The table lists 9 films that contain antimony with their band gap and ionisation energy. All values were calculated with r2SCAN+D3(BJ) in VASP 6.6.1. The structures used here come from an earlier relaxation with r2SCAN.

| crystal | crystal structure | film | band gap (eV) | ionisation energy (eV) |
|---|---|---|---|---|
| CsSbF6(11-20) | R-3 | 3.8 Å | 6.5 | 9.8 |
| AlInSbP(11-20) | R3m | 4.3 Å | 2.0 | 5.5 |
| In2SbAs(11-20) | R3m | 4.5 Å | 1.6 | 5.2 |
| GaInSbP(11-20) | P3m1 | 8.4 Å | 1.2 | 5.0 |
| Al2InSb3(100) | Imm2 | 8.9 Å | 1.1 | 5.0 |
| GaIn2SbAs2(010) | Imm2 | 12.9 Å | 0.8 | 4.7 |
| Al2GaSb2As(100) | Imm2 | 6.4 Å | 0.4 | 5.2 |
| InBSb2(11-20) | P3m1 | 8.1 Å | 0.4 | 4.6 |
| NaZnSb(100) | P4/nmm | 11.0 Å | 0.2 | 3.7 |

The table shows a trend. When the band gap is larger, the ionisation energy is mostly higher too. Among the departures from this tendency is GaInSbP(11-20). Its band gap of 1.2 eV exceeds the 0.4 eV of Al2GaSb2As(100), whereas its ionisation energy (5.0 eV) is lower than the 5.2 eV found for Al2GaSb2As(100). The ionisation energy is highest for CsSbF6(11-20) (9.8 eV) and lowest for NaZnSb(100) (3.7 eV).